## Calculated shear modulus, density and Poisson's ratio of crystals of space group Pm-3m

This table covers 15 crystals of space group Pm-3m. For each, it gives the shear modulus, density and Poisson's ratio, calculated with PET-MAD-S 1.6 in UPET.

| crystal | shear modulus (GPa) | density (g/cm³) | Poisson's ratio |
|---|---|---|---|
| V4N | 9 | 6.048 | 0.48 |
| Li3TlTe3 | 13 | 4.671 | 0.29 |
| CsRb3F4 | 13 | 4.083 | 0.30 |
| Li4BrCl3 | 21 | 2.509 | 0.24 |
| Sn4TeSe3 | 24 | 6.052 | 0.28 |
| CaPb3F8 | 28 | 6.863 | 0.33 |
| Ge4TeS3 | 33 | 4.878 | 0.26 |
| Lu4Bi3P | 38 | 10.400 | 0.25 |
| Y3AlP4 | 50 | 3.954 | 0.24 |
| V4N3O | 70 | 6.221 | 0.39 |
| Sc3InC | 82 | 4.644 | 0.17 |
| LuY3N4 | 127 | 7.175 | 0.17 |
| Zr4C3N | 162 | 6.694 | 0.20 |
| Hf4C3N | 177 | 12.933 | 0.18 |
| Ti4C3N | 182 | 4.988 | 0.21 |

Shear modulus and Poisson's ratio mostly run in opposite directions. A higher shear modulus usually comes with a lower Poisson's ratio. Compare V4N3O with Li4BrCl3. The shear modulus of V4N3O is higher, at 70 GPa against 21 GPa. But its Poisson's ratio is higher, at 0.39 against 0.24. On average, the Poisson's ratio is 0.19 for the 4 crystals that contain carbon. For the rest, it is 0.29.